## A table of gap between filled and empty levels and maximum atomic spin moment for point defects in crystals that contain nitrogen

Each row is one of 7 point defects in crystals that contain nitrogen, with its gap between filled and empty levels and maximum atomic spin moment as calculated with HSE06@PBE in GPAW. Before any of these calculations, the crystal structures had been relaxed with PBE, which is another method.

```
crystal  crystal structure                                                                  defect  gap between filled and empty levels (eV)  max. spin moment of an atom (μB)
GaAlN2               P-4m2                                            Ga vacancy, cell of 31 atoms                                       1.0                             0.225
Si3N4               P6_3/m                                        N interstitial, cell of 29 atoms                                       2.2                             0.162
AlN               wurtzite  Al vacancy, −1.5% biaxial strain in the (0001) plane, cell of 35 atoms                                       0.9                             0.221
GaN               wurtzite  Ga vacancy, +4.5% biaxial strain in the (0001) plane, cell of 35 atoms                                       0.3                             0.240
Si2GeN4                 Cc                                      N-on-Ge antisite, cell of 28 atoms                                       1.3                             0.144
Ga3InN4               Amm2   In vacancy, −0.5% biaxial strain in the (010) plane, cell of 31 atoms                                       0.3                             0.255
BN                wurtzite                                        H interstitial, cell of 37 atoms                                       2.6                             0.153
```

The 3 crystals that contain gallium have a mean gap between filled and empty levels of 0.5 eV, and the rest a mean of 1.8 eV. There's a trend here: go to a larger maximum atomic spin moment and the gap between filled and empty levels tends to be smaller. One exception is the Ga vacancy in GaAlN2 against the Al vacancy in AlN: the Ga vacancy in GaAlN2 has the larger maximum atomic spin moment (0.225 μB against 0.221 μB), yet its gap between filled and empty levels is larger, 1.0 eV against 0.9 eV.